This table gives calculated values of the distance to the site's neighbours, substitution energy and change in volume per atom for 8 gallium-doped crystals that contain selenium. The calculations used r2SCAN as implemented in the unnamed plane-wave code.

| crystal | crystal structure | defect | mean distance to neighbours (Å) | substitution energy (eV) | change in volume (%) |
|---|---|---|---|---|---|
| CaHgGeSe3 | P-6 | Ga-doped, cell of 36 atoms | 2.306 | -0.86 | -1.92 |
| Cu2GeSe2S | Imm2 | Ga-doped, cell of 30 atoms | 2.388 | -1.24 | -0.48 |
| InAgSe2 | I-42d | Ga-doped, cell of 40 atoms | 2.432 | 0.01 | -1.20 |
| InAg2BSe4 | I-4 | Ga-doped, cell of 32 atoms | 2.445 | -0.01 | -1.63 |
| Zn7TeSe2S4 | R3m | Ga-doped, cell of 42 atoms | 2.558 | 1.77 | 1.07 |
| Zn2HgTe2Se | Cm | Ga-doped, +4.5% biaxial strain in the (10-10) plane, cell of 24 atoms | 2.613 | 0.09 | -0.38 |
| Cd4Te3Se | Pm | Ga-doped, cell of 32 atoms | 2.704 | 1.23 | -0.17 |
| Mg2SnSe3 | Immm | Ga-doped, cell of 30 atoms | 2.853 | 0.01 | -2.12 |

On the whole, the distance to the site's neighbours and the substitution energy rise together: where the distance to the site's neighbours is larger, the substitution energy is mostly higher too. One counterexample is Ga-doped Mg2SnSe3, whose distance to the site's neighbours of 2.853 Å is larger than that of Ga-doped Zn7TeSe2S4 (2.558 Å), although its substitution energy, 0.01 eV, is lower than the 1.77 eV of Ga-doped Zn7TeSe2S4. A mean substitution energy of 1.03 eV is found for the 3 crystals that contain tellurium, against -0.42 eV for all other entries.

These are neutral defects, and the stated energies correspond to exchanging atoms with the pure elements.